**A table of minimum direct gaps for crystals that contain aluminium**

We begin with a table of 7 crystals that contain aluminium and their minimum direct gaps. The values come from calculations with AK13, carried out in VASP. Before these calculations, the structures had been relaxed with another method, PBEsol. Unlike the other columns, the mean atomic mass does not come from the calculations but from the formula of each crystal.

```json
[
  {"crystal": "AlInTe2", "structure": "I4/mcm", "mean atomic mass (u)": 99.25, "minimum direct gap (eV)": 0.270},
  {"crystal": "AlInSe2", "structure": "C2/c", "mean atomic mass (u)": 74.94, "minimum direct gap (eV)": 0.829},
  {"crystal": "AlInS2", "structure": "C2/c", "mean atomic mass (u)": 51.48, "minimum direct gap (eV)": 1.211},
  {"crystal": "Al2InBN4", "structure": "P3m1", "mean atomic mass (u)": 29.45, "minimum direct gap (eV)": 1.652},
  {"crystal": "Al2GaInN4", "structure": "P3m1", "mean atomic mass (u)": 36.82, "minimum direct gap (eV)": 1.885},
  {"crystal": "YAl2InN4", "structure": "P3m1", "mean atomic mass (u)": 39.21, "minimum direct gap (eV)": 2.263},
  {"crystal": "ScAl2InN4", "structure": "P3m1", "mean atomic mass (u)": 33.72, "minimum direct gap (eV)": 2.373}
]
```

Of all the crystals listed, ScAl2InN4 has the largest minimum direct gap, at 2.373 eV. The smallest minimum direct gap belongs to AlInTe2, at 0.270 eV. There is a tendency in the table for the minimum direct gap to be smaller where the mean atomic mass is higher. The tendency is not without exceptions. Compare YAl2InN4 with Al2InBN4: the mean atomic mass of YAl2InN4, 39.21 u, is higher than the 29.45 u of Al2InBN4, and yet the minimum direct gap of YAl2InN4, 2.263 eV, is larger than that of Al2InBN4, 1.652 eV. If we take the 4 crystals that contain nitrogen, their mean minimum direct gap is 2.043 eV. For the remaining crystals it is 0.770 eV.